Calculated volume per atom and band gap for crystals of space group Imma

The table below lists the volume per atom and band gap of 7 crystals of space group Imma, calculated with PBE in VASP.

| crystal | volume per atom (Å³) | band gap (eV) |
|---|---|---|
| LiNbFeO4 | 11.5 | 0.00 |
| PbTiO3 | 12.5 | 1.58 |
| Li2PdP2O7 | 13.0 | 0.91 |
| ScInCdO4 | 14.0 | 1.84 |
| NbMo | 16.8 | 0.00 |
| MgAl | 19.4 | 0.00 |
| CrAlCdS4 | 19.7 | 1.07 |

A mean band gap of 1.08 eV is found for the 4 crystals that contain oxygen, compared with 0.36 eV for all other entries. Plotted against each other, the band gap and the volume per atom of these crystals scatter without a clear trend.